In the table, 18 films that contain tellurium are given with their band gap and ionisation energy, which were obtained from HSE06@PBE calculations in GPAW. The crystal structures had been relaxed with PBEsol before these calculations.

| crystal | crystal structure | film | band gap (eV) | ionisation energy (eV) |
|---|---|---|---|---|
| Pb5TeSe4(100) | C2/m | 18.9 Å | 0.927 | 4.753 |
| MgZnTe2(11-20) | R3m | 4.4 Å | 3.390 | 6.149 |
| CdPb3Te4(100) | C2/m | 7.3 Å | 0.766 | 4.475 |
| CsInTe3(010) | P2_1/c | 19.9 Å | 1.761 | 4.693 |
| Li2Te(111) | antifluorite | 3.7 Å | 3.750 | 5.184 |
| CdTe(110) | zinc blende | 11.5 Å | 2.043 | 5.626 |
| ZnBeTeS(010) | Cm | 9.7 Å | 2.846 | 6.153 |
| Y2TeO6(10-11) | R-3 | 14.7 Å | 4.731 | 7.328 |
| Ge4Te2SeS(010) | Cm | 8.0 Å | 1.052 | 4.889 |
| ZnTe(10-10) | P6_422 | 6.2 Å | 1.547 | 5.107 |
| MgTe(10-10) | wurtzite | 11.9 Å | 3.272 | 6.339 |
| TeSe5(100) | C2 | 5.3 Å | 0.857 | 6.104 |
| Pb2Bi2Te5(010) | Cm | 6.3 Å | 1.417 | 4.878 |
| RbTlTe(010) | Pnma | 10.2 Å | 1.831 | 4.127 |
| Cd2TeSe(11-20) | R3m | 6.7 Å | 2.165 | 5.861 |
| Ge5Te3S2(010) | Cm | 8.0 Å | 1.187 | 4.980 |
| GeTe2O6(010) | P2_1/c | 13.8 Å | 4.022 | 7.829 |
| NaLiGa2Te4(100) | I-4 | 6.8 Å | 2.073 | 5.557 |

In general, the ionisation energy is higher where the band gap is larger. This does not hold for every pair. RbTlTe(010) has a larger band gap than TeSe5(100) (1.831 eV against 0.857 eV), but a lower ionisation energy (4.127 eV against 6.104 eV). The mean band gap is 1.037 eV for the 3 crystals that contain lead and 2.435 eV for all others. The band gap of Y2TeO6(10-11), 4.731 eV, is the largest value in the table. At the other end, 0.766 eV is obtained for CdPb3Te4(100).